The table lists the surface energy and mean nearest-neighbour distance of 10 films that contain germanium. All values come from calculations with PET-OMat-S in UPET.

| crystal | crystal structure | film | surface energy (J/m²) | mean nearest-neighbour distance (Å) |
|---|---|---|---|---|
| Ge7C(11-20) | P3m1 | 9.5 Å | 0.439 | 2.29 |
| YAuGe(11-20) | P6_3mc | 8.8 Å | 1.162 | 2.70 |
| ScGe(001) | Cmcm | 5.6 Å | 1.202 | 2.68 |
| HfTiCu2Ge2(100) | I4mm | 5.5 Å | 1.846 | 2.56 |
| WSiGe(110) | I4mm | 6.9 Å | 1.736 | 2.59 |
| Mn2SiGe(100) | P2_1 | 9.1 Å | 1.447 | 2.40 |
| PtGe(100) | Pnma | 11.6 Å | 1.132 | 2.50 |
| GeTe(001) | Pnma | 4.3 Å | 0.136 | 2.78 |
| Si4GeC(11-20) | P3m1 | 5.4 Å | 0.739 | 2.13 |
| CoGe(001) | P2_13 | 6.8 Å | 1.264 | 2.36 |

The surface energy ranges from 0.136 J/m² for GeTe(001) to 1.846 J/m² for HfTiCu2Ge2(100). The mean nearest-neighbour distance and the surface energy show no clear relation in this table.